The table that follows reports the volume per atom, lattice thermal conductivity at 300 K and density of 12 crystals that contain tellurium, each calculated with PET-OMat-S in UPET 0.3.1.

\begin{tabular}{lrrrr}
\hline
crystal & structure & volume per atom (Å³) & lattice thermal conductivity at 300 K (W/(m K)) & density (g/cm³) \\
\hline
HgTe & zinc blende & 37.08 & 1.7 & 7.349 \\
NaBiTe2 & R-3m & 33.66 & 0.9 & 6.008 \\
Ag2SnTe3 & Cmc2\_1 & 34.52 & 0.9 & 5.750 \\
Ag2SiTe3 & Cmc2\_1 & 31.29 & 0.5 & 5.542 \\
ZnCd5Te6 & P3m1 & 35.22 & 3.6 & 5.473 \\
Cd5Te4Se & R3m & 35.02 & 4.0 & 5.459 \\
ZnCd5Te4Se2 & P3m1 & 33.00 & 3.1 & 5.433 \\
ZnCd3Te2Se2 & P3m1 & 31.38 & 4.7 & 5.396 \\
Cd3TeSeS & Imm2 & 30.60 & 4.2 & 5.208 \\
Zn5TeSeS3 & R3m & 22.63 & 6.8 & 4.620 \\
MgCdTe2 & Pmc2\_1 & 35.41 & 4.2 & 4.595 \\
Al2TeSe4 & I4/m & 28.56 & 4.4 & 4.131 \\
\hline
\end{tabular}

The lattice thermal conductivity at 300 K and the density largely run against each other, so a higher lattice thermal conductivity at 300 K mostly comes with a lower density. Compare HgTe with Ag2SiTe3. The lattice thermal conductivity at 300 K is higher for HgTe (1.7 W/(m K) against 0.5 W/(m K)), but the density of HgTe is higher (7.349 g/cm³ against 5.542 g/cm³).